# Maximum atomic spin moment and defect formation energy across point defects in crystals that contain iodine, computed values

Each of the 6 point defects in crystals that contain iodine in the table was calculated with PBE+D3(BJ) in GPAW 26.7.0, and the columns give the maximum atomic spin moment and defect formation energy that came out.

| crystal | crystal structure | defect | max. spin moment of an atom (μB) | defect formation energy (eV) |
|---|---|---|---|---|
| TiVI6 | P-31m | C interstitial, cell of 25 atoms | 2.13 | 3.118 |
| NbSbI4Cl4 | Imm2 | I vacancy (1-fold site), cell of 29 atoms | 0.35 | 1.662 |
| MgHgI4 | P2_1/m | I-on-Hg antisite, cell of 24 atoms | 0.18 | 1.410 |
| SnPb2I4Br2 | P3m1 | Pb vacancy (next to 3 Br and 3 I), cell of 35 atoms | 0.16 | 3.768 |
| Sb4Se3SI4 | Pm | Se-on-I antisite (site 3 of 4), cell of 24 atoms | 0.13 | 1.691 |
| MgPbI4 | P-3m1 | Pb vacancy, cell of 23 atoms | 0.00 | 3.065 |

We looked for a trend between the maximum atomic spin moment and the defect formation energy here and found none worth stating. In the defect formation energy column the two ends are the Pb vacancy in SnPb2I4Br2 and the I-on-Hg antisite in MgHgI4: the Pb vacancy in SnPb2I4Br2 has the highest defect formation energy with 3.768 eV, and the I-on-Hg antisite in MgHgI4 the lowest defect formation energy with 1.410 eV. Each defect is neutral, and its energy is counted for atoms exchanged with the pure elements.